## A table of outward shift of the neighbours, defect formation energy and maximum shift of a host atom for point defects in crystals that contain cadmium

The table below lists outward shift of the neighbours, defect formation energy and maximum shift of a host atom for 13 point defects in crystals that contain cadmium. All values were calculated with SevenNet-0+D3(BJ) in SevenNet.

| crystal | crystal structure | defect | mean outward shift of neighbours (Å) | defect formation energy (eV) | max. shift of a host atom (Å) |
|---|---|---|---|---|---|
| CdPtF6 | R-3 | Cd vacancy, cell of 31 atoms | 0.02 | 5.8 | 0.059 |
| CdAl2O4 | spinel | Cd vacancy, cell of 27 atoms | −0.02 | 4.9 | 0.059 |
| In2CdO4 | spinel | O vacancy, cell of 27 atoms | −0.02 | 4.0 | 0.127 |
| Cd2SnO4 | Pbam | O vacancy (1-fold site), cell of 27 atoms | −0.03 | 3.7 | 0.050 |
| Zn4CdS5 | R3m | Zn vacancy (site 4 of 4), cell of 29 atoms | −0.11 | 3.4 | 0.141 |
| Al2CdS4 | I-4 | Cd vacancy, cell of 34 atoms | −0.22 | 3.2 | 0.234 |
| CdO | zinc blende | O vacancy, cell of 31 atoms | −0.23 | 2.7 | 0.228 |
| Cd4TeSe3 | P-43m | Se vacancy, cell of 31 atoms | −0.03 | 2.5 | 0.634 |
| ZnCdO2 | R3m | O vacancy (next to 3 Cd and 1 Zn), cell of 27 atoms | −0.18 | 2.5 | 0.338 |
| Cd3Hg2Se2S3 | R3m | Se vacancy (next to 4 Cd), cell of 39 atoms | −0.35 | 2.5 | 0.646 |
| Al2CdSnO6 | P-3m1 | O vacancy (next to 1 Al), cell of 29 atoms | 0.62 | 2.5 | 0.739 |
| CdSe | wurtzite | Se vacancy, cell of 35 atoms | −0.39 | 1.5 | 0.711 |
| ZnCdSn2O6 | R3 | Sn-on-Zn antisite, cell of 40 atoms | −0.02 | 0.6 | 0.147 |

As a general tendency, the maximum shift of a host atom is smaller in crystals whose defect formation energy is higher. For the Se vacancy in Cd4TeSe3 and the Sn-on-Zn antisite in ZnCdSn2O6 the pattern is reversed: the Se vacancy in Cd4TeSe3 leads in defect formation energy (2.5 eV against 0.6 eV), yet its maximum shift of a host atom is larger (0.634 Å against 0.147 Å). The defect formation energy ranges from 0.6 eV for the Sn-on-Zn antisite in ZnCdSn2O6 to 5.8 eV for the Cd vacancy in CdPtF6.

All defects are treated as neutral, with energies given for exchange of atoms with the pure elements.